Crystals that contain molybdenum: electron–phonon coupling constant, density and density of states near the Fermi level

For 9 crystals that contain molybdenum I calculated the electron–phonon coupling constant, density and density of states near the Fermi level with r2SCAN, using the unnamed plane-wave code, and collected the results in the table below. Keep in mind that the mean atomic mass comes from the formula, not from the calculations.

```
crystal           electron–phonon coupling λ  density (g/cm³)  DOS within 0.2 eV of the Fermi level (states/eV per atom)  mean atomic mass (u)
TaMoC2 (P-6m2)                           0.8           11.473                                                       0.49                  75.2
NbCo2Mo (Cmmm)                           0.7            9.639                                                       0.90                  76.7
Ti2NiMo (P4/mmm)                         0.6            7.134                                                       0.89                  62.6
PtIrWMo (Pmmm)                           0.5           18.483                                                       0.55                 166.8
CuPtMo2 (Pmm2)                           0.4           12.942                                                       0.55                 112.6
Al2WMo5 (P-4m2)                          0.4            9.820                                                       0.44                  89.7
Nb2MoCN2 (P-6m2)                         0.3            8.257                                                       0.29                  53.6
NbMoSi4 (P4/mmm)                         0.2            5.966                                                       0.23                  50.2
WMoC2 (P-6m2)                            0.2           12.154                                                       0.17                  76.0
```

As a rough rule, crystals with a higher density of states near the Fermi level here also tend to have a larger electron–phonon coupling constant, though not in every case. For Ti2NiMo and TaMoC2, the density of states near the Fermi level is 0.89 states/eV per atom and 0.49 states/eV per atom, and the electron–phonon coupling constant is 0.6 and 0.8. Here the crystal with the higher density of states near the Fermi level has the smaller electron–phonon coupling constant, against the tendency.